## Crystals that contain arsenic: volume per atom, estimated Vickers hardness and transverse speed of sound

The table holds calculated volume per atom, estimated Vickers hardness and transverse speed of sound of 10 crystals that contain arsenic. Method: PET-OMAD-S. Program: UPET 0.3.1. These calculations do not show whether all of these crystals can be made. Some exist only on paper.

<table>
<tr><th>crystal</th><th>volume per atom (Å³)</th><th>estimated Vickers hardness (GPa)</th><th>transverse speed of sound (km/s)</th></tr>
<tr><td>AlB4Sb2As3 (Imm2)</td><td>16.927</td><td>10.77</td><td>3.675</td></tr>
<tr><td>B6Sb5As (Cm)</td><td>17.059</td><td>10.80</td><td>3.433</td></tr>
<tr><td>AlGa2As2P (I-4m2)</td><td>21.882</td><td>5.62</td><td>2.911</td></tr>
<tr><td>Al2GaAs2P (I-4m2)</td><td>21.985</td><td>5.75</td><td>3.151</td></tr>
<tr><td>Al5GaIn6As2P10 (P1)</td><td>23.142</td><td>5.09</td><td>2.887</td></tr>
<tr><td>Ga2InAs2P (Imm2)</td><td>23.514</td><td>4.90</td><td>2.517</td></tr>
<tr><td>Al4SbAs2P (P-42m)</td><td>23.682</td><td>5.29</td><td>3.120</td></tr>
<tr><td>Al3InAs4 (R3m)</td><td>24.156</td><td>4.79</td><td>2.729</td></tr>
<tr><td>Ga5InSbAs5 (P3m1)</td><td>24.577</td><td>4.72</td><td>2.406</td></tr>
<tr><td>Al4Ga2Sb3As3 (Cm)</td><td>25.714</td><td>4.68</td><td>2.624</td></tr>
</table>

The volume per atom is largest for Al4Ga2Sb3As3 (25.714 Å³) and smallest for AlB4Sb2As3 (16.927 Å³). Crystals with a higher estimated Vickers hardness mostly have a smaller volume per atom.

B6Sb5As does not follow this. Its estimated Vickers hardness is higher than that of AlB4Sb2As3, 10.80 GPa against 10.77 GPa. Yet its volume per atom is larger: 17.059 Å³ against 16.927 Å³. Split the table by whether the crystals contain gallium. The 6 that do have a mean volume per atom of 23.469 Å³. The others have a mean of 20.456 Å³.